Band gaps of crystals of space group R-3m that contain sulfur

We calculated band gaps for 9 crystals of space group R-3m that contain sulfur with r2SCAN+rVV10, using VASP 6.6.1. The table gives the results. Before the calculations, each structure was relaxed with r2SCAN. The mean atomic mass is not a calculated result but follows from the formula.

```
crystal,band gap (eV),mean atomic mass (u)
Sn2SeS3,1.043,68.8
CsLuS2,2.378,93.0
Sn4TeS3,0.000,87.3
Pb4TeS3,0.762,131.6
ZrTiS4,0.000,44.6
Hg4SnS5,0.000,108.1
Cd4TeS3,0.000,84.2
KInS2,2.451,54.5
Ge4TeS3,0.149,64.3
```

Replacing one element by the next in its group gives no steady trend in the band gap: Ge4TeS3 0.149 eV, Sn4TeS3 0.000 eV, Pb4TeS3 0.762 eV. The band gap varies without clear regard to the mean atomic mass. The mean band gap is 0.228 eV for the 4 crystals that contain tellurium and 1.174 eV for the remainder.